Computed maximum atomic spin moment and longitudinal speed of sound for crystals of space group C2/m

The table below lists the maximum atomic spin moment and longitudinal speed of sound of 8 crystals of space group C2/m, calculated with r2SCAN in the unnamed code.

```json
[
  {"crystal": "Fe2Ni4Pt3", "max. spin moment of an atom (μB)": 3.284, "longitudinal speed of sound (km/s)": 4.82},
  {"crystal": "CoRu5Sn6", "max. spin moment of an atom (μB)": 1.912, "longitudinal speed of sound (km/s)": 4.97},
  {"crystal": "FeRu5Sn6", "max. spin moment of an atom (μB)": 2.997, "longitudinal speed of sound (km/s)": 5.03},
  {"crystal": "MnRu5Sn6", "max. spin moment of an atom (μB)": 3.772, "longitudinal speed of sound (km/s)": 5.04},
  {"crystal": "Co2Ni4Pt3", "max. spin moment of an atom (μB)": 2.123, "longitudinal speed of sound (km/s)": 5.07},
  {"crystal": "TaCo5", "max. spin moment of an atom (μB)": 1.772, "longitudinal speed of sound (km/s)": 5.35},
  {"crystal": "Al2NiS4", "max. spin moment of an atom (μB)": 1.408, "longitudinal speed of sound (km/s)": 6.48},
  {"crystal": "Co8BC3", "max. spin moment of an atom (μB)": 0.859, "longitudinal speed of sound (km/s)": 6.49}
]
```

In general, a higher longitudinal speed of sound goes with a smaller maximum atomic spin moment, although the trend is not strict. The trend does not hold for MnRu5Sn6 and CoRu5Sn6. Although the longitudinal speed of sound of MnRu5Sn6 is higher, at 5.04 km/s compared with 4.97 km/s, its maximum atomic spin moment is larger: 3.772 μB against 1.912 μB. With 6.49 km/s, the longitudinal speed of sound of Co8BC3 is the highest in the table. That of Fe2Ni4Pt3, 4.82 km/s, is the lowest.